# Shear modulus and density of states near the Fermi level of elemental crystals

For 9 elemental crystals, the shear modulus and density of states near the Fermi level were calculated with LDA. The calculations were done in CP2K. The table shows the results.

```json
[
  {"crystal": "As", "structure": "Cmce", "shear modulus (GPa)": 18.85, "DOS within 0.2 eV of the Fermi level (states/eV per atom)": 0.11},
  {"crystal": "Ag", "structure": "P6_3/mmc", "shear modulus (GPa)": 37.72, "DOS within 0.2 eV of the Fermi level (states/eV per atom)": 0.27},
  {"crystal": "Sn", "structure": "diamond", "shear modulus (GPa)": 27.79, "DOS within 0.2 eV of the Fermi level (states/eV per atom)": 0.03},
  {"crystal": "Cu", "structure": "fcc", "shear modulus (GPa)": 61.70, "DOS within 0.2 eV of the Fermi level (states/eV per atom)": 0.29},
  {"crystal": "Se", "structure": "Pbam", "shear modulus (GPa)": 19.30, "DOS within 0.2 eV of the Fermi level (states/eV per atom)": 0.46},
  {"crystal": "Mn", "structure": "fcc", "shear modulus (GPa)": 146.38, "DOS within 0.2 eV of the Fermi level (states/eV per atom)": 1.39},
  {"crystal": "Ag", "structure": "hcp", "shear modulus (GPa)": 38.84, "DOS within 0.2 eV of the Fermi level (states/eV per atom)": 0.29},
  {"crystal": "Na", "structure": "bcc", "shear modulus (GPa)": 3.26, "DOS within 0.2 eV of the Fermi level (states/eV per atom)": 0.44},
  {"crystal": "Ge", "structure": "Pm-3m", "shear modulus (GPa)": 28.21, "DOS within 0.2 eV of the Fermi level (states/eV per atom)": 0.45}
]
```

Mn has a shear modulus of 146.38 GPa. This is the highest shear modulus in the table. Na has the lowest shear modulus, at 3.26 GPa. There is no obvious pattern linking the density of states near the Fermi level to the shear modulus in these data.